Computed values of Poisson's ratio, lattice parameter a and longitudinal speed of sound, crystals of space group P4/nmm

The table below lists 9 crystals of space group P4/nmm with their Poisson's ratio, lattice parameter a and longitudinal speed of sound. All values were calculated with PET-OMat-S+D3(BJ) in UPET 0.3.1.

```json
[
  {"crystal": "SrCaH4", "Poisson's ratio": 0.196, "a (Å)": 3.9448, "longitudinal speed of sound (km/s)": 5.703},
  {"crystal": "CaLiSb", "Poisson's ratio": 0.200, "a (Å)": 4.4643, "longitudinal speed of sound (km/s)": 4.547},
  {"crystal": "TiBrCl", "Poisson's ratio": 0.227, "a (Å)": 4.5229, "longitudinal speed of sound (km/s)": 4.992},
  {"crystal": "CsCdP", "Poisson's ratio": 0.230, "a (Å)": 4.5282, "longitudinal speed of sound (km/s)": 2.966},
  {"crystal": "CsMgSb", "Poisson's ratio": 0.254, "a (Å)": 4.8965, "longitudinal speed of sound (km/s)": 2.906},
  {"crystal": "RbCdP", "Poisson's ratio": 0.255, "a (Å)": 4.4884, "longitudinal speed of sound (km/s)": 3.320},
  {"crystal": "RbMgSb", "Poisson's ratio": 0.258, "a (Å)": 4.8393, "longitudinal speed of sound (km/s)": 3.265},
  {"crystal": "KCdP", "Poisson's ratio": 0.273, "a (Å)": 4.4266, "longitudinal speed of sound (km/s)": 3.844},
  {"crystal": "LaClO", "Poisson's ratio": 0.300, "a (Å)": 4.0974, "longitudinal speed of sound (km/s)": 4.742}
]
```

Crystals with a larger lattice parameter a mostly have a lower longitudinal speed of sound. An exception: TiBrCl has a lattice parameter a of 4.5229 Å and KCdP one of 4.4266 Å, so the lattice parameter a of TiBrCl is larger. Even so, the longitudinal speed of sound of TiBrCl (4.992 km/s) is higher than that of KCdP (3.844 km/s). A similar lattice parameter a does not guarantee a similar longitudinal speed of sound. TiBrCl and CsCdP have 4.5229 Å and 4.5282 Å, but 4.992 km/s and 2.966 km/s.